### Calculated net spin moment per atom outside the frozen 4f shells and lattice parameter c: crystals of space group Pbcm that contain antimony

The table lists net spin moment per atom outside the frozen 4f shells and lattice parameter c for 10 crystals of space group Pbcm that contain antimony. All values were calculated with PBE in VASP 6.6.1.

| crystal | net moment per atom, without frozen 4f (μB) | c (Å) |
|---|---|---|
| DyVSb3 | 0.00 | 5.996 |
| TmFeSb3 | 0.23 | 6.004 |
| SmVSb3 | 0.00 | 6.035 |
| ErCrSb3 | 0.46 | 6.059 |
| PrVSb3 | 0.00 | 6.071 |
| DyCrSb3 | 0.46 | 6.074 |
| SmCrSb3 | 0.47 | 6.115 |
| NdCrSb3 | 0.47 | 6.141 |
| PrCrSb3 | 0.47 | 6.156 |
| TmCrBiSb2 | 0.48 | 6.169 |

The lattice parameter c ranges from 5.996 Å for DyVSb3 to 6.169 Å for TmCrBiSb2. A larger net spin moment per atom outside the frozen 4f shells mostly goes with a larger lattice parameter c. This is a tendency, not a strict rule. Compare TmFeSb3 with PrVSb3. The net spin moment per atom outside the frozen 4f shells of TmFeSb3 is larger: 0.23 μB against 0.00 μB. The lattice parameter c of TmFeSb3 is smaller: 6.004 Å against 6.071 Å. Averaged over the 6 crystals that contain chromium, the lattice parameter c is 6.119 Å. Averaged over the others, it is 6.027 Å.